Point defects in crystals that contain bismuth compared by outward shift of the neighbours, defect formation energy and maximum shift of a host atom

This table gives calculated values of the outward shift of the neighbours, defect formation energy and maximum shift of a host atom for 8 point defects in crystals that contain bismuth, obtained with PET-OMat-S in UPET 0.3.1.

| crystal | crystal structure | defect | mean outward shift of neighbours (Å) | defect formation energy (eV) | max. shift of a host atom (Å) |
|---|---|---|---|---|---|
| La2TiBiO6 | R3 | La vacancy (site 2 of 2), cell of 29 atoms | 0.343 | 3.901 | 1.404 |
| NaBiBr2F2 | P4mm | Br-on-Na antisite, +2% biaxial strain in the (001) plane, cell of 24 atoms | 0.184 | 5.271 | 0.329 |
| GaInAg9Bi | P3m1 | Ag vacancy (next to 8 Ag, 1 Bi, 1 Ga and 2 In), cell of 35 atoms | −0.048 | 0.384 | 0.258 |
| NaBi | P4/mmm | Na vacancy, cell of 31 atoms | −0.056 | 0.302 | 0.192 |
| Au2Bi | cubic Laves | Au vacancy, cell of 23 atoms | −0.089 | 0.570 | 0.095 |
| ScBiSb2Te6 | – | Te vacancy (site 2 of 6), sheet, cell of 19 atoms | −0.113 | 1.489 | 0.249 |
| Al2In2BiP3 | Pm | Al-on-In antisite (next to 1 Bi and 3 P), cell of 32 atoms | −0.151 | −0.557 | 0.165 |
| TlBiS2 | R-3m | Bi-on-Tl antisite, +1.5% biaxial strain in the (0001) plane, cell of 28 atoms | −0.256 | 1.349 | 0.270 |

Of the crystals listed, the Br-on-Na antisite in NaBiBr2F2 has the highest defect formation energy, 5.271 eV, and the Al-on-In antisite in Al2In2BiP3 has the lowest, −0.557 eV. There is a general tendency for the defect formation energy to be higher where the maximum shift of a host atom is larger. Compare the Na vacancy in NaBi (maximum shift of a host atom 0.192 Å, defect formation energy 0.302 eV) with the Au vacancy in Au2Bi (maximum shift of a host atom 0.095 Å, defect formation energy 0.570 eV). The maximum shift of a host atom is larger for the Na vacancy in NaBi, but the defect formation energy is lower, contrary to the tendency.

All defects considered are neutral. Their energies are given for atoms exchanged with the pure elements.